We calculated the density of states near the Fermi level and Fermi velocity of 18 crystals of three elements with LDA, using GPAW, and the results are listed below. All structures used here were first relaxed with PBE. The mean atomic mass in the table is not a calculated result. It follows directly from the formula.

```
crystal            mean atomic mass (u)  DOS within 0.2 eV of the Fermi level (states/eV per atom)  mean Fermi velocity (×10⁵ m/s)
InCuAu2 (P4/mmm)                    143                                                      0.302                            11.4
HgSnSe2 (R-3m)                      119                                                      0.395                             6.4
TaWC2 (P4/mmm)                       97                                                      0.411                             8.1
TaVGe2 (R-3m)                        94                                                      0.950                             2.9
CoNiTe2 (P-3m1)                      93                                                      0.797                             3.3
ZnNiSb2 (P-3m1)                      92                                                      0.412                             5.9
Fe2NiPt (Pmmm)                       91                                                      0.697                             3.8
Ga2NiAg (Amm2)                       77                                                      0.423                             6.9
CoNi2Pd (I4/mmm)                     71                                                      1.352                             2.5
FeCo2Pd (P4mm)                       70                                                      0.903                             3.2
Fe2CoPd (P2/m)                       69                                                      1.061                             2.6
Zr2MnAl (Heusler)                    66                                                      0.519                             2.6
AlCo2Mo (P4/mmm)                     60                                                      0.529                             3.7
Co2NiCu (P-6m2)                      60                                                      0.991                             3.0
VMoN2 (P-6m2)                        44                                                      0.409                             3.6
CrMoC2 (R-3m)                        43                                                      0.732                             3.1
ZnCuO2 (P3m1)                        40                                                      0.692                             2.1
B2SbN (R3m)                          39                                                      0.201                             4.1
```

On the whole, a higher density of states near the Fermi level goes with a lower Fermi velocity in this table. Expect some exceptions. Compare CoNiTe2 with Zr2MnAl: CoNiTe2 has a higher density of states near the Fermi level (0.797 states/eV per atom versus 0.519 states/eV per atom), and still its Fermi velocity of 3.3 ×10⁵ m/s is higher than the 2.6 ×10⁵ m/s of Zr2MnAl. Among these crystals, InCuAu2 has the highest Fermi velocity (11.4 ×10⁵ m/s) and ZnCuO2 the lowest (2.1 ×10⁵ m/s).